## Crystals that contain rhodium: calculated elastic constant C33, Poisson's ratio and longitudinal speed of sound

For 15 crystals that contain rhodium, the following table gives the elastic constant C33, Poisson's ratio and longitudinal speed of sound. These values come from calculations with MACE-MPA-0, carried out in MACE 0.3.16.

| crystal | structure | C33 (GPa) | Poisson's ratio | longitudinal speed of sound (km/s) |
|---|---|---|---|---|
| Ni2Rh7 | P-31m | 458.33 | 0.2938 | 6.1 |
| NbRh | P4/mmm | 371.45 | 0.3443 | 5.5 |
| TaCo2Rh | P4/mmm | 373.88 | 0.2861 | 5.9 |
| Co2RhRu | R-3m | 384.55 | 0.2658 | 6.2 |
| Cu2PtRh | I-4m2 | 253.09 | 0.3440 | 4.5 |
| AlCuRh | P3m1 | 265.46 | 0.3228 | 5.2 |
| AlNiRh | P3m1 | 328.16 | 0.3159 | 5.7 |
| In3Rh2 | P-3m1 | 187.03 | 0.3013 | 4.1 |
| TaAl3Rh2 | P4mm | 239.09 | 0.3492 | 5.4 |
| Mn2Ni3Rh3 | P-4m2 | 282.63 | 0.2816 | 5.8 |
| Al3NiRhIr | P3m1 | 356.86 | 0.3436 | 5.7 |
| NbCo2Rh | P4/mmm | 316.19 | 0.3033 | 6.3 |
| Al2RhMo | P4/mmm | 184.22 | 0.2873 | 5.9 |
| Li4CdRh2Pb | R3m | 117.54 | 0.3574 | 3.5 |
| Al2CuRh3 | P4/mmm | 274.85 | 0.2824 | 6.0 |

Crystals with a higher longitudinal speed of sound tend to have a lower Poisson's ratio, although this is a tendency rather than a strict rule. A counterexample is provided by NbCo2Rh, whose longitudinal speed of sound of 6.3 km/s is higher than the 5.8 km/s of Mn2Ni3Rh3, while its Poisson's ratio (0.3033) is nevertheless higher than the 0.2816 of Mn2Ni3Rh3. NbRh and In3Rh2 also do not follow the pattern, since NbRh has the higher longitudinal speed of sound of the two, 5.5 km/s to 4.1 km/s, while its Poisson's ratio of 0.3443 is higher than the 0.3013 of In3Rh2. Grouping the table in two, the 3 crystals that contain cobalt reach a mean Poisson's ratio of 0.2851, and the other crystals one of 0.3186.